Computed volume per atom and density of states near the Fermi level of crystals that contain sodium

For 10 crystals that contain sodium, we calculated volume per atom and density of states near the Fermi level with r2SCAN as implemented in VASP, and the results are collected below.

```
crystal,structure,volume per atom (Å³),DOS within 0.2 eV of the Fermi level (states/eV per atom)
Th3Na,Cu3Au type,31.96,1.416
NaPb,R-3m,28.88,0.563
Na6CdSn2,C2/m,28.88,0.077
Na6HgSn2,C2/m,28.68,0.096
NaHg,CsCl type,24.65,0.408
Na3Zr3In2C2,P-4m2,19.90,0.520
Na2Mg3P2S,P4/mmm,18.88,0.167
NaCu4Sb2,R-3m,18.84,0.235
NaAlPt3,P6/mmm,17.10,0.315
NaRu2BiO6,P4/mmm,11.87,0.469
```

At one end of the volume per atom range we find Th3Na with 31.96 Å³, and at the other end NaRu2BiO6 with 11.87 Å³. There is no obvious pattern linking the volume per atom to the density of states near the Fermi level in these results.